The following data cover 10 crystals of space group Cmmm. Their band gaps were calculated with PBE, using GPAW 26.7.0. Before these calculations, the crystal structures were relaxed with PBEsol. The mean atomic mass requires no calculation, being determined by the formula.

```json
[
  {"crystal": "NbTlO4", "band gap (eV)": 1.47, "mean atomic mass (u)": 60},
  {"crystal": "Sn3PbSe8", "band gap (eV)": 0.00, "mean atomic mass (u)": 100},
  {"crystal": "Co3PtSi8", "band gap (eV)": 0.00, "mean atomic mass (u)": 50},
  {"crystal": "Ti4CN3", "band gap (eV)": 0.00, "mean atomic mass (u)": 31},
  {"crystal": "Co3PdSi8", "band gap (eV)": 0.00, "mean atomic mass (u)": 42},
  {"crystal": "Ti3SiO8", "band gap (eV)": 1.62, "mean atomic mass (u)": 25},
  {"crystal": "BaTi3Pb2O9", "band gap (eV)": 1.67, "mean atomic mass (u)": 56},
  {"crystal": "Y3GaN4", "band gap (eV)": 0.62, "mean atomic mass (u)": 49},
  {"crystal": "Co3NiSi8", "band gap (eV)": 0.00, "mean atomic mass (u)": 38},
  {"crystal": "TaAlO4", "band gap (eV)": 1.91, "mean atomic mass (u)": 45}
]
```

For the 4 crystals that contain oxygen, the band gap averages 1.67 eV. The remaining entries average 0.10 eV. In this table the mean atomic mass and the band gap show no clear relation.

Measured band gaps are usually larger than those calculated with PBE.